# Summary of ionisation energy, electron affinity and minimum direct gap for films with (110) faces

Calculations with SCAN in VASP 6.6.1 gave the ionisation energy, electron affinity and minimum direct gap listed here for 7 films with (110) faces. The geometries used here came from an earlier relaxation with PBEsol.

| crystal | crystal structure | film | ionisation energy (eV) | electron affinity (eV) | minimum direct gap (eV) |
|---|---|---|---|---|---|
| Sc2AlGaN4(110) | P4/mmm | 6.5 Å | 3.95 | 3.3 | 0.60 |
| InSb(110) | zinc blende | 13.9 Å | 4.60 | 4.0 | 0.58 |
| Hg5Te3Se2(110) | – | 12 Å, Se at the surface | 5.19 | 5.0 | 0.21 |
| ZnTe(110) | zinc blende | 6.4 Å | 5.35 | 3.7 | 2.15 |
| CsBr(110) | CsCl type | 9.0 Å | 5.43 | 0.8 | 4.62 |
| AlSb(110) | zinc blende | 4.4 Å | 5.33 | 3.8 | 1.78 |
| HfTiO4(110) | I4_1md | 4.7 Å | 8.22 | 4.0 | 4.25 |

The ionisation energy ranged from 3.95 eV for Sc2AlGaN4(110) to 8.22 eV for HfTiO4(110). On the whole, the minimum direct gap rose with the ionisation energy, though not in every case. This did not hold for Hg5Te3Se2(110) and Sc2AlGaN4(110). Hg5Te3Se2(110) had a higher ionisation energy (5.19 eV, against 3.95 eV for Sc2AlGaN4(110)), and yet its minimum direct gap was smaller: 0.21 eV against 0.60 eV. The ionisation energy of CsBr(110) (5.43 eV) was close to that of AlSb(110) (5.33 eV), yet their minimum direct gap differed clearly, 4.62 eV against 1.78 eV.